Here are 12 hydrogen interstitials with their maximum gap near the Fermi level and maximum shift of a host atom. Every value comes from a PBE calculation in the unnamed code.

| crystal | crystal structure | defect | max. gap near the Fermi level (eV) | max. shift of a host atom (Å) |
|---|---|---|---|---|
| ZnSiO3 | C2/m | H interstitial, cell of 31 atoms | 2.626 | 0.22 |
| CsHgF3 | P4/mmm | H interstitial, +2% biaxial strain in the (001) plane, cell of 31 atoms | 0.668 | 0.36 |
| Zn6SeS5 | Cm | H interstitial, cell of 25 atoms | 1.546 | 0.49 |
| Al2O3 | C2/m | H interstitial, cell of 61 atoms | 2.311 | 0.08 |
| CsAgO | I4/mmm | H interstitial, cell of 37 atoms | 1.303 | 0.33 |
| Cs2SnCl6 | Fm-3m | H interstitial, cell of 37 atoms | 1.992 | 0.80 |
| LuHS | P4/nmm | H interstitial, cell of 25 atoms | 0.535 | 0.12 |
| Al2GaP3 | Imm2 | H interstitial, cell of 31 atoms | 1.234 | 0.91 |
| GaInCdSe4 | I-4 | H interstitial, cell of 36 atoms | 1.029 | 0.41 |
| NbN | I4_1md | H interstitial, cell of 37 atoms | 0.360 | 0.07 |
| Rb2MnS2 | Ibam | H interstitial, cell of 31 atoms | 0.855 | 0.45 |
| LaSc2GaO6 | R3 | H interstitial, cell of 41 atoms | 4.207 | 0.25 |

In this table, maximum gap near the Fermi level and maximum shift of a host atom show no clear relation. Looking at maximum shift of a host atom, the range runs from 0.07 Å for the H interstitial in NbN up to 0.91 Å for the H interstitial in Al2GaP3.